## Crystals that contain nitrogen: volume per atom, bulk modulus, Debye temperature and elastic constant C13

The table lists 11 crystals that contain nitrogen with their volume per atom, bulk modulus, Debye temperature and elastic constant C13. All values were calculated with GFN1-xTB in tblite.

| crystal | structure | volume per atom (Å³) | bulk modulus (GPa) | elastic Debye temperature (K) | C13 (GPa) |
|---|---|---|---|---|---|
| Ga6As5N | P3m1 | 22.1 | 60.9 | 272.28 | 31.6 |
| ZrSi5N8 | R-3m | 9.5 | 227.1 | 915.55 | 139.1 |
| B6PN5 | R3 | 6.9 | 317.5 | 1558.61 | 82.2 |
| Si5SnN8 | R-3m | 9.3 | 230.0 | 945.78 | 119.0 |
| Si2PbN4 | I-42d | 12.5 | 135.3 | 467.83 | 104.2 |
| BN | wurtzite | 5.9 | 388.4 | 1839.75 | 76.5 |
| In4As2PN | I-4 | 24.2 | 60.3 | 207.71 | 51.2 |
| V5CN4 | I4/m | 8.4 | 178.8 | 575.08 | 115.5 |
| Al5P4N | R3m | 19.8 | 72.0 | 480.33 | 38.6 |
| In6P5N | P31m | 24.9 | 66.7 | 261.46 | 42.6 |
| B3P2N | P3m1 | 10.0 | 214.1 | 1052.25 | 88.5 |

The Debye temperature ranges from 207.71 K for In4As2PN to 1839.75 K for BN. As a rule, a higher Debye temperature comes with a higher bulk modulus. The trend is clear but not strict. Ga6As5N and In6P5N form an exception. The Debye temperature of Ga6As5N is 272.28 K, against 261.46 K for In6P5N. The bulk modulus of Ga6As5N is 60.9 GPa, which is lower than the 66.7 GPa of In6P5N. The 3 crystals that contain boron have a mean Debye temperature of 1483.54 K. The other crystals have a mean of 515.75 K.